**Calculated density, band gap and volume per atom for crystals that contain nitrogen**

Below are 11 crystals that contain nitrogen. For each one, the table shows the density, band gap and volume per atom that come out of our PBEsol calculations in Quantum ESPRESSO. PBEsol tends to give band gaps that are smaller than measured.

```
crystal               density (g/cm³)  band gap (eV)  volume per atom (Å³)
MgSiN2 (Pna2_1)                   3.1            4.1                10.667
B4PN3 (Amm2)                      3.3            0.3                 7.286
ScAlB2N4 (Pm)                     3.7            1.9                 8.498
Sc3AlN4 (R-3m)                    4.3            0.1                10.438
La2Si3N4O3 (P-42_1m)              5.0            2.8                12.840
YAl2InN4 (R3m)                    6.0            1.2                10.877
Ge3N2 (R3m)                       6.1            0.0                13.343
NbMoN (P4/nmm)                    9.2            0.0                12.151
Nb2WCN2 (P3m1)                   10.7            0.0                10.560
Ta2VN3 (P3)                      11.9            0.0                10.569
Hf3TiN4 (P2_1/m)                 12.1            0.0                10.930
```

Band gap and density tend to pull in opposite directions here: a larger band gap usually comes with a lower density. Compare La2Si3N4O3 with B4PN3. With 2.8 eV against 0.3 eV, La2Si3N4O3 has the larger band gap, yet its density of 5.0 g/cm³ comes out higher than the 3.3 g/cm³ we find for B4PN3.